Films with (10-10) faces that contain phosphorus: calculated surface energy, ionisation energy, electron affinity and band gap

Listed below are 6 films with (10-10) faces that contain phosphorus together with their surface energy, ionisation energy, electron affinity and band gap. These quantities were computed at the PBEsol level, and GPAW 26.7.0 was used for all calculations.

\begin{tabular}{lrrrrrr}
\hline
crystal & crystal structure & film & surface energy (J/m²) & ionisation energy (eV) & electron affinity (eV) & band gap (eV) \\
\hline
BaP2C(10-10) & R-3m & 6.0 Å & 0.091 & 3.7 & 3.5 & 0.17 \\
Li3P(10-10) & P6\_3/mmc & 10.9 Å & 1.484 & 3.8 & 3.4 & 0.36 \\
BP(10-10) & wurtzite & 11.0 Å & 1.675 & 5.0 & 4.5 & 0.46 \\
Al3In3SbAs3P2(10-10) & P31m & 12.4 Å & 0.596 & 5.1 & 4.0 & 1.08 \\
InP(10-10) & wurtzite & 3.6 Å & 0.505 & 5.3 & 3.6 & 1.75 \\
AlP(10-10) & wurtzite & 16.7 Å & 0.876 & 5.7 & 4.0 & 1.72 \\
\hline
\end{tabular}

A higher ionisation energy is generally accompanied by a larger band gap, although the trend is not strict. Contrary to this tendency, AlP(10-10) has a higher ionisation energy than InP(10-10) (5.7 eV against 5.3 eV), while its band gap is smaller (1.72 eV against 1.75 eV). Of all entries, AlP(10-10) shows the highest ionisation energy (5.7 eV) and BaP2C(10-10) the lowest (3.7 eV).